### Young's modulus and formation energy for a set of crystals of space group P-4m2 that contain tellurium

The table below lists the calculated Young's modulus and formation energy of 15 crystals of space group P-4m2 that contain tellurium. All values were obtained with PET-OMAD-S in UPET 0.3.1.

```
crystal      Young's modulus (GPa)  formation energy (eV/atom)
In3CuSb2Te2                   50.6                      −0.139
CsKMgTe2                      19.8                      −0.723
InCuTe2                       46.7                      −0.212
Zn6Te3SeS2                    70.1                      −0.542
Pt2PbTeS2                     29.9                      −0.257
KNaHgTe2                      16.1                      −0.443
MgCdTe2                       30.4                      −0.599
Be4Te3Se                     102.5                      −0.441
Cd4Te3Se                      37.1                      −0.417
NaAgHgTe2                     33.2                      −0.255
NaLiHgTe2                     31.1                      −0.520
ZnHg3Te4                      38.4                      −0.194
Zn4Te3Se                      61.6                      −0.457
HgCdTe2                       30.5                      −0.254
MgZnTe2                       42.6                      −0.599
```

The formation energy does not follow the Young's modulus in any evident way for this set of crystals. The formation energy ranges from −0.723 eV/atom for CsKMgTe2 to −0.139 eV/atom for In3CuSb2Te2.